I ran rev-vdW-DF2 calculations in CP2K for 7 films that contain germanium, and the table collects their electron affinity, minimum direct gap and ionisation energy. Before these calculations, the structures had been relaxed with PBE.

```
crystal,crystal structure,film,electron affinity (eV),minimum direct gap (eV),ionisation energy (eV)
SiGe2Sn(11-20),P3m1,"6.2 Å, H-capped",3.427,2.131,5.2
Si3Ge3SnC(010),Cm,3.8 Å,4.049,0.845,4.8
Ge3TeSeS(010),Cm,10.0 Å,4.431,0.755,5.2
Ge5Sn(11-20),P3m1,"8.4 Å, H-capped",3.982,0.808,4.7
SnGeSiC(11-20),P3m1,7.5 Å,4.258,0.173,4.4
SiGe(001),Pnma,"10.3 Å, H-capped",3.827,0.719,4.5
Si2Ge3Sn(100),Pmn2_1,"6.2 Å, H-capped",3.463,1.588,4.9
```

Crystals with a larger electron affinity mostly have a smaller minimum direct gap, though not in every case. One case against the trend: for Si3Ge3SnC(010) the electron affinity is 4.049 eV and the minimum direct gap is 0.845 eV, for SiGe(001) the electron affinity is 3.827 eV and the minimum direct gap is 0.719 eV. The larger electron affinity here comes with the larger minimum direct gap.